A table of crystals of space group P-6m2 with their densities of states near the Fermi level

Calculations with PBE in VASP 6.6.1 give the densities of states near the Fermi level for the 16 crystals of space group P-6m2 in the table below. The mean atomic mass is not a result of the calculations. It follows directly from the formula of each crystal.

| crystal | mean atomic mass (u) | DOS within 0.2 eV of the Fermi level (states/eV per atom) |
|---|---|---|
| MoPH | 43 | 0.31 |
| Co2NiCu | 60 | 0.95 |
| VWN2 | 66 | 0.49 |
| In2Cu2AgAu | 110 | 0.23 |
| Li2NCl | 16 | 0.15 |
| In2CuSnO6 | 51 | 0.18 |
| ZrWC2 | 75 | 0.17 |
| HfTaC2 | 96 | 0.29 |
| Zr4ZnPbC2 | 83 | 0.54 |
| MnZn3 | 63 | 0.61 |
| In2CoNiCu2 | 79 | 0.71 |
| Ni3CuSn2 | 80 | 0.47 |
| CoRu3 | 91 | 0.93 |
| Na6SeC | 29 | 0.23 |
| In6CS | 92 | 0.57 |
| LiZr4AlC2 | 53 | 0.62 |

Knowing the mean atomic mass of a crystal in this table tells us little about its density of states near the Fermi level. Take CoRu3 and In6CS: their mean atomic masses (91 u and 92 u) are close, while their densities of states near the Fermi level (0.93 states/eV per atom and 0.57 states/eV per atom) are clearly apart. The density of states near the Fermi level ranges from 0.15 states/eV per atom for Li2NCl up to 0.95 states/eV per atom for Co2NiCu.